Below are the density, bulk modulus and elastic constant C11 of 15 crystals of four elements. All values were calculated with SevenNet-l3i5 in SevenNet.

```json
[
  {"crystal": "Sr2HfSnO6 (P4/m)", "density (g/cm³)": 6.80, "bulk modulus (GPa)": 151, "C11 (GPa)": 245.13},
  {"crystal": "GaInSbAs (P3m1)", "density (g/cm³)": 5.33, "bulk modulus (GPa)": 42, "C11 (GPa)": 68.03},
  {"crystal": "Al3InSb3As (R3m)", "density (g/cm³)": 4.39, "bulk modulus (GPa)": 47, "C11 (GPa)": 70.19},
  {"crystal": "Hf2TaC2N (P-3m1)", "density (g/cm³)": 13.45, "bulk modulus (GPa)": 268, "C11 (GPa)": 443.22},
  {"crystal": "Ba2MgTeO6 (Fm-3m)", "density (g/cm³)": 6.21, "bulk modulus (GPa)": 106, "C11 (GPa)": 176.55},
  {"crystal": "Hf8Al4CN3 (P-3m1)", "density (g/cm³)": 10.13, "bulk modulus (GPa)": 144, "C11 (GPa)": 214.71},
  {"crystal": "Cs2GeSnI6 (P4/m)", "density (g/cm³)": 4.39, "bulk modulus (GPa)": 13, "C11 (GPa)": 17.55},
  {"crystal": "YGaCu2S4 (I-4)", "density (g/cm³)": 4.03, "bulk modulus (GPa)": 63, "C11 (GPa)": 72.79},
  {"crystal": "CsPbBrCl2 (P4/mmm)", "density (g/cm³)": 4.12, "bulk modulus (GPa)": 19, "C11 (GPa)": 44.54},
  {"crystal": "Sr3ZrNb2O9 (P-3m1)", "density (g/cm³)": 5.40, "bulk modulus (GPa)": 165, "C11 (GPa)": 247.47},
  {"crystal": "HfVNiSi2 (I-4m2)", "density (g/cm³)": 7.88, "bulk modulus (GPa)": 168, "C11 (GPa)": 188.87},
  {"crystal": "Cd4SiGeO8 (P3m1)", "density (g/cm³)": 5.67, "bulk modulus (GPa)": 94, "C11 (GPa)": 101.20},
  {"crystal": "Ti2VCN2 (I4mm)", "density (g/cm³)": 5.43, "bulk modulus (GPa)": 262, "C11 (GPa)": 404.16},
  {"crystal": "ZrTiNi2O6 (R3)", "density (g/cm³)": 5.30, "bulk modulus (GPa)": 163, "C11 (GPa)": 277.52},
  {"crystal": "MnGaInO4 (R3m)", "density (g/cm³)": 5.70, "bulk modulus (GPa)": 135, "C11 (GPa)": 184.61}
]
```

As a tendency, the bulk modulus increases with the elastic constant C11, so crystals with a higher elastic constant C11 mostly show a higher bulk modulus. An exception is Sr2HfSnO6, whose elastic constant C11 of 245.13 GPa is higher than that of HfVNiSi2 (188.87 GPa), while its bulk modulus, 151 GPa, is lower than that of HfVNiSi2, 168 GPa. Taking the 3 crystals that contain carbon separately, their mean elastic constant C11 is 354.03 GPa, compared with 141.20 GPa for the remaining crystals.